### Crystals that contain aluminium: calculated volume per atom and minimum direct gap

For 9 crystals that contain aluminium, we calculated the volume per atom and minimum direct gap with PBE+D3(BJ), using GPAW 26.7.0, and the results are collected in the table below.

\begin{tabular}{lrrr}
\hline
crystal & structure & volume per atom (Å³) & minimum direct gap (eV) \\
\hline
AlGa3Sb2P2 & Amm2 & 24.4 & 0.3 \\
Al2BAs2P & Imm2 & 18.6 & 0.6 \\
Al3InSb2As2 & P-4m2 & 27.1 & 0.9 \\
AlCuTe2 & I-42d & 26.9 & 1.2 \\
AlInSe3 & Cm & 23.9 & 1.3 \\
Al2InAs2P & Imm2 & 23.6 & 1.5 \\
AlGa3O6 & Cm & 10.7 & 2.3 \\
Al2GaN3 & I-4m2 & 11.0 & 3.1 \\
ScAlO3 & P3m1 & 11.2 & 3.6 \\
\hline
\end{tabular}

Among these crystals, Al3InSb2As2 has the largest volume per atom at 27.1 Å³, while AlGa3O6 has the smallest at 10.7 Å³. There is a broad tendency for the volume per atom to be smaller in crystals whose minimum direct gap is larger. An exception is Al3InSb2As2: its minimum direct gap is larger than that of AlGa3Sb2P2 (0.9 eV against 0.3 eV), yet its volume per atom is larger (27.1 Å³ against 24.4 Å³). Averaged over the 3 crystals that contain indium, the volume per atom is 24.9 Å³, compared with 17.1 Å³ for the remaining ones.